# Exercise: volume per atom and density across crystals that contain oxygen

Using VASP 6.6.1 with AM05+U, volume per atom and density were computed for 7 crystals that contain oxygen, and these values make up the table below. Mean atomic masses need no calculation of this kind, since they follow from the formula.

```
crystal            mean atomic mass (u)  volume per atom (Å³)  density (g/cm³)
Fe3O4 (Fd-3m)                      33.1                 10.41             5.28
SrTiO3 (I4/mcm)                    36.7                 12.03             5.06
ZnSiO3 (Amm2)                      28.3                 12.73             3.69
Ti4Pb2O9F2 (C2/m)                  46.3                 12.80             6.01
WMoO6 (P4/mmm)                     47.0                 13.69             5.70
Ti4Pb2ClO9F (Cm)                   47.3                 13.90             5.65
ZnGeO3 (Amm2)                      37.2                 14.21             4.35
```

Reading down the column, ZnGeO3 has the largest volume per atom, 14.21 Å³, and Fe3O4 the smallest, 10.41 Å³. As a rule, though not without exceptions, a higher mean atomic mass goes together with a larger volume per atom in this table. Against the tendency, WMoO6 combines a higher mean atomic mass than ZnGeO3 (47.0 u against 37.2 u) with a volume per atom that is smaller (13.69 Å³ against 14.21 Å³).